Mean nearest-neighbour distance, band gap and density of crystals of four elements

Calculated quantities: mean nearest-neighbour distance, band gap and density. Set: 11 crystals of four elements. Method: SCAN. Program: VASP.

| crystal | structure | mean nearest-neighbour distance (Å) | band gap (eV) | density (g/cm³) |
|---|---|---|---|---|
| Li2Mg2Pb2O5 | P-3m1 | 2.20 | 0.339 | 7.2 |
| Zn2PbSbP | P4mm | 2.66 | 0.000 | 6.6 |
| TiNbCN | Cm | 2.15 | 0.000 | 6.6 |
| Ga5InSb3As3 | Cm | 2.52 | 0.000 | 5.5 |
| AlGa2In3Sb6 | P31m | 2.70 | 0.000 | 5.4 |
| AlAgTeSe | I2_12_12_1 | 2.54 | 1.481 | 5.2 |
| YScGa2N4 | I-4 | 2.03 | 2.871 | 5.0 |
| Sc2AlInO6 | R3 | 1.98 | 4.544 | 4.9 |
| Mg4HfSiO8 | C2/m | 1.89 | 3.988 | 4.9 |
| AlIn2SbP2 | Imm2 | 2.53 | 0.580 | 4.6 |
| LiY3Se2S3 | P-62m | 2.49 | 2.488 | 2.8 |

A larger band gap is mostly accompanied by a lower density. The tendency does not hold for YScGa2N4 compared with AlIn2SbP2. Although the band gap of YScGa2N4 is larger (2.871 eV against 0.580 eV), its density, 5.0 g/cm³, is higher than the 4.6 g/cm³ of AlIn2SbP2. Of all entries, Li2Mg2Pb2O5 has the highest density, 7.2 g/cm³, and LiY3Se2S3 the lowest, 2.8 g/cm³.